This table covers 9 crystals that contain niobium. The columns give formation energy and volume per atom, calculated with PBEsol using VASP.

| crystal | formation energy (eV/atom) | volume per atom (Å³) |
|---|---|---|
| TaNb3Zn2Ge4Sb2 (I4mm) | −0.116 | 17.92 |
| Ta2NbC3 (P-62c) | −0.120 | 11.92 |
| NbGe (rock salt) | −0.151 | 17.56 |
| TiTaNbRu3 (Amm2) | −0.413 | 15.01 |
| Ti2Ta4NbVB8 (C2/m) | −0.572 | 11.45 |
| Ba2NbSnSe6 (P4/mmm) | −1.027 | 28.06 |
| HfNbN2 (C2) | −1.624 | 10.94 |
| Zr3HfNbN5 (Imm2) | −1.824 | 11.43 |
| HfNb2O6 (P-3m1) | −2.854 | 10.16 |

Where the formation energy is higher, the volume per atom is usually larger too. Ta2NbC3 and Ba2NbSnSe6 go against the tendency. The formation energy is higher for Ta2NbC3, at −0.120 eV/atom against −1.027 eV/atom. Its volume per atom is still smaller, at 11.92 Å³ against 28.06 Å³. The 3 crystals that contain hafnium have a mean volume per atom of 10.84 Å³. The others average 16.99 Å³. The largest volume per atom belongs to Ba2NbSnSe6. The smallest belongs to HfNb2O6.